The formation energy, volume per atom and density of crystals that contain tantalum compared

In the table that follows, each of 11 crystals that contain tantalum is listed with its formation energy, volume per atom and density, as calculated in VASP with r2SCAN.

| crystal | structure | formation energy (eV/atom) | volume per atom (Å³) | density (g/cm³) |
|---|---|---|---|---|
| Sr3HfTaNbO9 | Amm2 | -3.3326 | 13.399 | 7.1 |
| TiTa2NbO8 | Cmmm | -2.9703 | 11.524 | 7.6 |
| Ta2PdO6 | P-42_1m | -2.4087 | 12.077 | 8.6 |
| TiTaC2 | P2/m | -0.9504 | 10.690 | 9.8 |
| TaNb5As6 | P-6m2 | -0.7672 | 17.560 | 8.6 |
| Zr3TaSi8 | C222 | -0.5023 | 15.954 | 5.9 |
| Ta3WC4 | C2/c | -0.4870 | 10.971 | 14.7 |
| Ta4V6SiSn | P-3m1 | -0.2170 | 15.327 | 10.6 |
| Ta2Al3 | I4/mmm | -0.1653 | 16.471 | 8.9 |
| Ta3As5 | Pmmm | -0.0457 | 17.051 | 11.2 |
| TaNb3W4 | Cmmm | -0.0346 | 16.847 | 14.7 |

Broadly speaking, the crystals with a higher formation energy are also those with a higher density, though the link is a tendency rather than a rule. A case that runs against it is Zr3TaSi8, whose formation energy of -0.5023 eV/atom exceeds the -2.4087 eV/atom of Ta2PdO6, while its density of 5.9 g/cm³ is lower than the value for Ta2PdO6, 8.6 g/cm³. Among the crystals, 3 contain oxygen. Their mean density is 7.8 g/cm³, against 10.6 g/cm³ for the others.